Calculated values, r2SCAN+SOC in the unnamed plane-wave code: band gap and formation energy for 13 crystals that contain sodium, one row per crystal. I took the mean atomic mass from the formula, not from the calculations.

```
crystal             band gap (eV)  formation energy (eV/atom)  mean atomic mass (u)
BaNaP (P-62m)                1.26                      −0.981                  63.8
Na2CdGe (F-43m)              0.00                      −0.143                  57.8
Na2Ag7P3 (C2/m)              0.93                       0.037                  74.5
NaGaSnS4 (I-4)               2.90                      −0.857                  48.5
Na2CdPb (F-43m)              0.00                      −0.246                  91.4
NaIn (Fd-3m)                 0.00                      −0.255                  68.9
NaSrP (P-62m)                1.78                      −0.991                  47.2
Ba2Na3SrP3 (Amm2)            1.45                      −0.982                  58.2
Na4Ag5P3 (P-1)               0.57                      −0.103                  60.4
BaNa3Sr2P3 (Amm2)            1.65                      −0.984                  52.7
Na3VTe4 (P-43m)              1.20                      −0.680                  78.8
Na2MgHg (P6_3/mmc)           0.00                      −0.156                  67.7
Na7Ag2P3 (C2/m)              0.61                      −0.264                  39.1
```

I get the lowest formation energy for NaSrP (−0.991 eV/atom) and the highest formation energy for Na2Ag7P3 (0.037 eV/atom). I see a tendency for the band gap to be smaller where the formation energy is higher. Compare Na2Ag7P3 and NaIn. The formation energy of Na2Ag7P3 is higher (0.037 eV/atom against −0.255 eV/atom), and still its band gap is larger (0.93 eV against 0.00 eV). I split the table: the 3 crystals that contain strontium average −0.986 eV/atom in formation energy, the remaining ones −0.365 eV/atom.